We report calculated shear modulus, refractive index and volume per atom for 6 crystals of three elements. Calculations used PBEsol in VASP.

| crystal | structure | shear modulus (GPa) | long-wavelength refractive index | volume per atom (Å³) |
|---|---|---|---|---|
| LiS3I | P6_3 | 3.2 | 2.27 | 33.33 |
| Al4AsP3 | Pm | 42.5 | 2.95 | 21.05 |
| HfGeO4 | P-42_1m | 115.7 | 2.17 | 10.88 |
| Y2InN3 | Immm | 98.7 | 3.06 | 13.77 |
| SiSnC2 | P-4m2 | 122.2 | 2.92 | 12.88 |
| Li4SeS | P4/mmm | 30.0 | 2.05 | 16.27 |

- In most cases the shear modulus is lower where the volume per atom is larger.
- Compared with Li4SeS, Al4AsP3 has a larger volume per atom (21.05 Å³ against 16.27 Å³), while its shear modulus is higher (42.5 GPa against 30.0 GPa).
- The volume per atom ranges from 10.88 Å³ for HfGeO4 to 33.33 Å³ for LiS3I.